## Density and formation energy of crystals of space group P4mm

The density and formation energy listed here for 11 crystals of space group P4mm are calculated values. We obtained them with PBE in VASP. The mean atomic mass in the table is not a result of the calculations. It follows directly from the formula.

```
crystal,density (g/cm³),formation energy (eV/atom),mean atomic mass (u)
AlAg2Ir2As,11.193,-0.19,117.01
Ti3TaNb4Ru8,10.114,-0.43,94.05
InBiO2,7.683,-1.06,88.95
InAg2SbO5,6.528,-0.68,59.15
TaAlCu2,9.753,-0.12,83.76
BaZrNbSnO6,6.202,-2.58,53.62
Ti7Al4Ru3,5.644,-0.48,53.30
Fe7Co3NiPd3,8.973,-0.03,67.55
MnAlInNi,7.264,-0.19,63.86
BaSr3Sc2Nb2O12,5.212,-3.08,43.40
Al2CoRu,7.020,-0.62,53.49
```

As a rule, the mean atomic mass is higher where the density is higher. This is a tendency, not a strict law. TaAlCu2 and InBiO2 are an example where the tendency fails: the density of TaAlCu2 is higher (9.753 g/cm³ against 7.683 g/cm³), and still its mean atomic mass, 83.76 u, is lower than the 88.95 u found for InBiO2. The lower density of InBiO2 comes from the space its atoms occupy. Its volume per atom is 19.225 Å³, while for TaAlCu2 it is 14.261 Å³, and this outweighs the heavier atoms of InBiO2. The density ranges from 5.212 g/cm³ for BaSr3Sc2Nb2O12 to 11.193 g/cm³ for AlAg2Ir2As. On average, the density is 6.406 g/cm³ for the 4 crystals that contain oxygen, and 8.566 g/cm³ for the rest.